**Results for crystals that contain titanium: formation energy and density of states near the Fermi level**

Using r2SCAN in GPAW, we obtain the formation energy and density of states near the Fermi level of 16 crystals that contain titanium. The table below lists the results. Unlike the other values, the mean atomic mass follows from the formula and requires no calculation.

```
crystal,formation energy (eV/atom),DOS within 0.2 eV of the Fermi level (states/eV per atom),mean atomic mass (u)
ZrTiInC (P-6m2),-0.82,0.28,66.48
Ti3C2 (P6_3/mmc),-0.85,0.32,33.52
ZrHfTiN3 (P3m1),-1.90,0.34,59.93
ZrHfTi2N4 (Cmmm),-1.87,0.41,52.68
Ti2NbSiC4 (P3m1),-0.22,0.44,33.10
TiVSi4 (Amm2),-0.40,0.44,35.19
Ti3TaSi3Ge (Pm),-0.67,0.45,60.18
Ti4VCN4 (Immm),-1.61,0.46,31.04
Ti2SiGe (C2/m),-0.51,0.51,49.11
Ti2SiGe3 (Cm),-0.13,0.51,56.95
TiH2 (fluorite),-0.54,0.55,16.63
TiIrSi2 (Pmc2_1),-0.54,0.56,74.06
TiNbAl2Ru4 (P4/mmm),-0.80,0.61,74.88
TiW3 (Ama2),0.07,0.84,149.85
Ti3Nb2Cu5 (P3m1),0.17,0.93,64.71
TiCu2W (P4mm),0.18,1.08,89.70
```

On the whole, the formation energy rises with the density of states near the Fermi level, with some exceptions. The tendency does not hold for TiNbAl2Ru4 and Ti2NbSiC4. With 0.61 states/eV per atom against 0.44 states/eV per atom, TiNbAl2Ru4 has the higher density of states near the Fermi level, yet its formation energy is lower: -0.80 eV/atom against -0.22 eV/atom. Of the crystals in the table, 3 contain nitrogen. Their mean formation energy is -1.79 eV/atom, that of the others -0.39 eV/atom.

Calculations of this kind do not show whether all of these crystals can be made, and some of them exist only on paper.